This brief covers 9 crystals of space group R3m. The effective hole mass, band gap and effective electron mass in the table come from my LDA calculations in VASP. The column for mean atomic mass is derived from each formula, not computed.

| crystal | hole mass (mₑ) | mean atomic mass (u) | band gap (eV) | electron mass (mₑ) |
|---|---|---|---|---|
| Al3Ga2Sb5 | 0.1 | 82.92 | 0.6 | 0.1 |
| Be2Cd2HgTe5 | 0.2 | 108.14 | 0.5 | 0.1 |
| Al3Ga2As5 | 0.2 | 59.50 | 1.1 | 0.1 |
| Mg3Cd5Te6Se2 | 0.3 | 97.41 | 0.5 | 0.1 |
| Al3Ga2P5 | 0.3 | 37.53 | 1.3 | 0.3 |
| Mg3BeHg3S7 | 0.3 | 64.87 | 0.5 | 0.1 |
| HgPbS2 | 0.6 | 117.98 | 0.6 | 0.2 |
| MoSe2 | 0.9 | 84.63 | 0.7 | 0.5 |
| Si3SnO8 | 2.1 | 27.58 | 3.2 | 0.8 |

I see a tendency for a larger effective electron mass to go with a larger effective hole mass. It is not without exceptions. Compare Al3Ga2P5 with HgPbS2: Al3Ga2P5 has the larger effective electron mass (0.3 mₑ versus 0.2 mₑ), but an effective hole mass (0.3 mₑ) that is smaller than that of HgPbS2 (0.6 mₑ).